## Comparing point defects in crystals that contain arsenic by maximum gap near the Fermi level, maximum shift of a host atom and outward shift of the neighbours

The table brings together 10 point defects in crystals that contain arsenic and their maximum gap near the Fermi level, maximum shift of a host atom and outward shift of the neighbours, every figure the result of a calculation with PBEsol, run in the unnamed plane-wave code.

```
crystal       crystal structure                                                      defect  max. gap near the Fermi level (eV)  max. shift of a host atom (Å)  mean outward shift of neighbours (Å)
CsAs4F13                    I-4                   F vacancy (site 4 of 4), cell of 35 atoms                               2.370                           0.38                                −0.346
Ga7InAs8                     Cm                  Ga vacancy (site 6 of 7), cell of 31 atoms                               0.222                           0.31                                −0.267
AlGa4As5                    R3m                  Ga vacancy (site 1 of 4), cell of 39 atoms                               0.447                           0.36                                −0.247
Ga4SbAsP2                   I-4                                As vacancy, cell of 39 atoms                               0.392                           0.75                                −0.225
Al2Ga3As5                   R3m                  Ga vacancy (site 3 of 3), cell of 39 atoms                               0.585                           0.30                                −0.224
In4AsP3                    P3m1                          P-on-As antisite, cell of 32 atoms                               0.344                           0.07                                −0.056
In4SbAsP2                  Pmm2  As-on-In antisite (next to 2 P and 2 Sb), cell of 32 atoms                               0.306                           0.15                                −0.042
LuInAsCl                      –                  As-on-In antisite, sheet, cell of 36 atoms                               0.467                           0.28                                 0.109
Al5Ga2Sb2As5                R3m           Sb-on-As antisite (site 5 of 5), cell of 42 atoms                               0.264                           0.16                                 0.140
RuAs2                      Pnnm                                As vacancy, cell of 23 atoms                               0.264                           0.29                                 0.158
```

Of all the crystals here, the As vacancy in RuAs2 has the largest outward shift of the neighbours, at 0.158 Å, and the F vacancy in CsAs4F13 the smallest outward shift of the neighbours, at −0.346 Å. On the whole, crystals with a larger outward shift of the neighbours have a smaller maximum shift of a host atom, though the rule is not strict. The trend is not without exceptions. The outward shift of the neighbours of the As vacancy in RuAs2 is larger than that of the P-on-As antisite in In4AsP3, 0.158 Å compared with −0.056 Å, but the maximum shift of a host atom of the As vacancy in RuAs2 is larger: 0.29 Å against 0.07 Å. A similar outward shift of the neighbours need not mean a similar maximum shift of a host atom. The As vacancy in Ga4SbAsP2 and the Ga vacancy in Al2Ga3As5 are all but level on outward shift of the neighbours, at −0.225 Å and −0.224 Å, but their maximum shift of a host atom comes to 0.75 Å and 0.30 Å respectively.